For 6 crystals of space group P-3m1, we collect here the Poisson's ratio and shear modulus as calculated with MACE-MPA-0 using MACE. Note on the columns: the mean atomic mass is derived from the formula, not from the calculations.

| crystal | Poisson's ratio | mean atomic mass (u) | shear modulus (GPa) |
|---|---|---|---|
| HgPt2S3 | 0.42 | 114 | 10 |
| LuY | 0.30 | 132 | 23 |
| Cd3Se2S | 0.31 | 88 | 27 |
| Zr2CN4 | 0.36 | 36 | 39 |
| CaMg2Ni3H9 | 0.31 | 18 | 42 |
| MoTe2O9 | 0.23 | 41 | 103 |

The mean atomic mass and the shear modulus tend to run counter to each other, with a higher mean atomic mass generally accompanied by a lower shear modulus. LuY does not fit this tendency: its mean atomic mass is higher than that of HgPt2S3 (132 u against 114 u), yet its shear modulus is higher (23 GPa against 10 GPa). At one end of the range sits MoTe2O9, with a shear modulus of 103 GPa. At the other end is HgPt2S3, with 10 GPa.